# Surface energy and mean nearest-neighbour distance of films that contain phosphorus from calculation

We calculated the surface energy and mean nearest-neighbour distance of 13 films that contain phosphorus with PET-MAD-S 1.6 as implemented in UPET 0.3.1, and the table that follows reports the values obtained.

| crystal | crystal structure | film | surface energy (J/m²) | mean nearest-neighbour distance (Å) |
|---|---|---|---|---|
| Ca2P(10-11) | R-3m | 10.6 Å | 0.67 | 2.786 |
| In5SbAs3P(11-20) | R3m | 8.7 Å | 0.54 | 2.616 |
| LaRu2P2(101) | I4/mmm | 7.6 Å | 1.64 | 2.458 |
| Al2In3As2P3(11-20) | R3m | 8.2 Å | 0.66 | 2.443 |
| SrCaCu2P2(11-20) | P-3m1 | 4.0 Å | 1.06 | 2.425 |
| Al2SbP(11-20) | R3m | 6.2 Å | 0.70 | 2.420 |
| Ga5Sb2As2P(100) | Imm2 | 4.2 Å | 0.51 | 2.420 |
| Ga5As4P(11-20) | R3m | 8.1 Å | 0.70 | 2.405 |
| AlGa2InP4(010) | Cm | 7.8 Å | 0.75 | 2.351 |
| NbP2(100) | C2/m | 3.9 Å | 2.14 | 2.339 |
| AlGa2P3(11-20) | P3m1 | 5.8 Å | 0.98 | 2.331 |
| In2PN(11-20) | P3m1 | 7.6 Å | 0.52 | 2.203 |
| Al2InPN2(11-20) | P3m1 | 6.9 Å | 0.90 | 1.963 |

The values of surface energy give no useful indication of the mean nearest-neighbour distance within this set of crystals. Within the table, Ca2P(10-11) has the largest mean nearest-neighbour distance, at 2.786 Å, while Al2InPN2(11-20) has the smallest, at 1.963 Å.